Calculated density, lattice parameter b and lattice parameter a of crystals of space group F222 that contain aluminium

For 6 crystals of space group F222 that contain aluminium, density, lattice parameter b and lattice parameter a were calculated with MACE-MPA-0 using MACE. The results are given below.

<table>
<tr><th>crystal</th><th>density (g/cm³)</th><th>b (Å)</th><th>a (Å)</th></tr>
<tr><td>TiAl4W</td><td>6.01</td><td>8.2532</td><td>4.9932</td></tr>
<tr><td>TiAl4Mo</td><td>4.42</td><td>8.2757</td><td>4.9799</td></tr>
<tr><td>NbAl4Mo</td><td>5.13</td><td>8.2994</td><td>5.0105</td></tr>
<tr><td>TiNbAl4</td><td>4.11</td><td>8.3979</td><td>5.1494</td></tr>
<tr><td>HfVAl2Sb2</td><td>7.59</td><td>9.1012</td><td>5.3781</td></tr>
<tr><td>ScVAl2Sb2</td><td>5.54</td><td>9.1484</td><td>5.4125</td></tr>
</table>

Of all entries, ScVAl2Sb2 shows the largest lattice parameter a (5.4125 Å) and TiAl4Mo the smallest (4.9799 Å). Lattice parameter a and lattice parameter b tend to move together here. Crystals with a larger lattice parameter a mostly show a larger lattice parameter b. Compared with TiAl4Mo, TiAl4W has a larger lattice parameter a (4.9932 Å against 4.9799 Å) but a smaller lattice parameter b (8.2532 Å against 8.2757 Å), contrary to the tendency.